## Crystals that contain platinum and their formation energy and elastic constant C13

This table holds the formation energy and elastic constant C13 of 6 crystals that contain platinum. The numbers come from MACE-MPA-0 calculations run in MACE.

```
crystal             formation energy (eV/atom)  C13 (GPa)
Th2Au3Pt (P-6m2)                       -0.7916         80
Co3PtGeS2 (R-3m)                       -0.0929         96
MnFeNi9Pt (P3m1)                       -0.0856        119
Ni6Pt2Si3Ge (P3m1)                     -0.4290        133
Co2PtSi6 (P-3m1)                       -0.4679        137
NiPtRuSi6 (P3m1)                       -0.3733        138
```

Formation energy and elastic constant C13 seem unrelated in this set of crystals. Neither follows the other in a clear way.